# Distance to the site's neighbours and change in volume per atom across phosphorus-doped crystals

The table covers 12 phosphorus-doped crystals. Each row gives the distance to the site's neighbours and change in volume per atom as calculated with PBEsol in the unnamed code.

```
crystal,crystal structure,defect,mean distance to neighbours (Å),change in volume (%)
SrAl4O7,C2/c,"P-doped, cell of 24 atoms",2.40,3.005
Hf3CN2,Immm,"P-doped, cell of 30 atoms",2.42,2.862
Y2O3,Ia-3,"P-doped, cell of 40 atoms",2.54,2.092
TiSiC2,P3m1,"P-doped, cell of 48 atoms",2.25,2.065
GeNi2O4,spinel,"P-doped, cell of 56 atoms",2.08,2.049
WMoN2,P3m1,"P-doped, cell of 36 atoms",2.42,1.975
NaCrS2,R-3m,"P-doped, cell of 28 atoms",2.33,0.096
Bi2SeO2,I4/mmm,"P-doped, cell of 25 atoms",3.51,-0.377
NaSbSe2,R-3m,"P-doped, cell of 64 atoms",2.85,-0.467
Si3Ge,P3m1,"P-doped, cell of 36 atoms",2.37,-0.520
Si4Ge3SnC2,Cm,"P-doped, cell of 30 atoms",2.33,-0.985
ZrInAgTe3,P-1,"P-doped, cell of 36 atoms",2.54,-1.755
```

Sorting by change in volume per atom does not put the distance to the site's neighbours in any recognizable order. Of all entries, P-doped Bi2SeO2 has the largest distance to the site's neighbours (3.51 Å), while the distance to the site's neighbours of P-doped GeNi2O4 is smallest (2.08 Å). The 3 crystals that contain germanium have a mean distance to the site's neighbours of 2.26 Å, against 2.58 Å for the rest.